Calculated effective electron mass, effective hole mass and minimum direct gap for crystals that contain tellurium

Calculated with PBE+D3(BJ) in CP2K: effective electron mass, effective hole mass and minimum direct gap of 21 crystals that contain tellurium.

```json
[
  {"crystal": "MgTe", "structure": "zinc blende", "electron mass (mₑ)": 0.161, "hole mass (mₑ)": 0.384, "minimum direct gap (eV)": 2.247},
  {"crystal": "SnTeO4", "structure": "Cmmm", "electron mass (mₑ)": 0.421, "hole mass (mₑ)": 0.626, "minimum direct gap (eV)": 1.635},
  {"crystal": "CdPbTeSe", "structure": "Pmm2", "electron mass (mₑ)": 0.273, "hole mass (mₑ)": 0.519, "minimum direct gap (eV)": 1.324},
  {"crystal": "Zn4Te3S", "structure": "P-43m", "electron mass (mₑ)": 0.103, "hole mass (mₑ)": 0.209, "minimum direct gap (eV)": 1.073},
  {"crystal": "MgPb5Te3Se3", "structure": "P3m1", "electron mass (mₑ)": 0.355, "hole mass (mₑ)": 0.511, "minimum direct gap (eV)": 1.073},
  {"crystal": "NaSbTe2", "structure": "R-3m", "electron mass (mₑ)": 0.132, "hole mass (mₑ)": 0.494, "minimum direct gap (eV)": 0.989},
  {"crystal": "Zn5Te2Se3", "structure": "Imm2", "electron mass (mₑ)": 0.087, "hole mass (mₑ)": 0.393, "minimum direct gap (eV)": 0.812},
  {"crystal": "ZnCdTe2", "structure": "P3m1", "electron mass (mₑ)": 0.074, "hole mass (mₑ)": 0.224, "minimum direct gap (eV)": 0.782},
  {"crystal": "MgZn2Cd2Te5", "structure": "R3m", "electron mass (mₑ)": 0.074, "hole mass (mₑ)": 0.215, "minimum direct gap (eV)": 0.781},
  {"crystal": "Ga4TeSe2S", "structure": "P2/m", "electron mass (mₑ)": 0.118, "hole mass (mₑ)": 0.219, "minimum direct gap (eV)": 0.714},
  {"crystal": "Ga2TeSe", "structure": "Cm", "electron mass (mₑ)": 0.228, "hole mass (mₑ)": 0.300, "minimum direct gap (eV)": 0.663},
  {"crystal": "MgZn5Te3Se3", "structure": "P3m1", "electron mass (mₑ)": 0.109, "hole mass (mₑ)": 0.230, "minimum direct gap (eV)": 0.657},
  {"crystal": "Zn3Te2Se", "structure": "P3m1", "electron mass (mₑ)": 0.093, "hole mass (mₑ)": 0.213, "minimum direct gap (eV)": 0.587},
  {"crystal": "LaInTe3", "structure": "P3m1", "electron mass (mₑ)": 0.313, "hole mass (mₑ)": 0.445, "minimum direct gap (eV)": 0.551},
  {"crystal": "Cd5TeSe2S2", "structure": "I-4m2", "electron mass (mₑ)": 0.066, "hole mass (mₑ)": 0.186, "minimum direct gap (eV)": 0.478},
  {"crystal": "Ca2Sb2Te5", "structure": "P-3m1", "electron mass (mₑ)": 0.143, "hole mass (mₑ)": 0.191, "minimum direct gap (eV)": 0.415},
  {"crystal": "AlPTe2S2", "structure": "C2", "electron mass (mₑ)": 0.567, "hole mass (mₑ)": 0.879, "minimum direct gap (eV)": 0.392},
  {"crystal": "In3TeSeS", "structure": "Cm", "electron mass (mₑ)": 0.099, "hole mass (mₑ)": 0.212, "minimum direct gap (eV)": 0.368},
  {"crystal": "Sb6Te6Se2S", "structure": "Cm", "electron mass (mₑ)": 0.159, "hole mass (mₑ)": 0.180, "minimum direct gap (eV)": 0.325},
  {"crystal": "Zn4CdTe2S3", "structure": "R3m", "electron mass (mₑ)": 0.107, "hole mass (mₑ)": 0.226, "minimum direct gap (eV)": 0.325},
  {"crystal": "GaIn3TeSe3", "structure": "P3m1", "electron mass (mₑ)": 0.065, "hole mass (mₑ)": 0.107, "minimum direct gap (eV)": 0.324}
]
```

AlPTe2S2 has the largest effective electron mass in the table, 0.567 mₑ. GaIn3TeSe3 has the smallest, 0.065 mₑ. Mostly, the effective hole mass is larger in crystals whose effective electron mass is larger.

Sb6Te6Se2S and Zn5Te2Se3 go against this. Sb6Te6Se2S has the larger effective electron mass (0.159 mₑ against 0.087 mₑ), yet its effective hole mass is smaller: 0.180 mₑ against 0.393 mₑ. Of the crystals listed, 7 contain zinc. For them the effective electron mass averages 0.092 mₑ. The remaining crystals average 0.221 mₑ.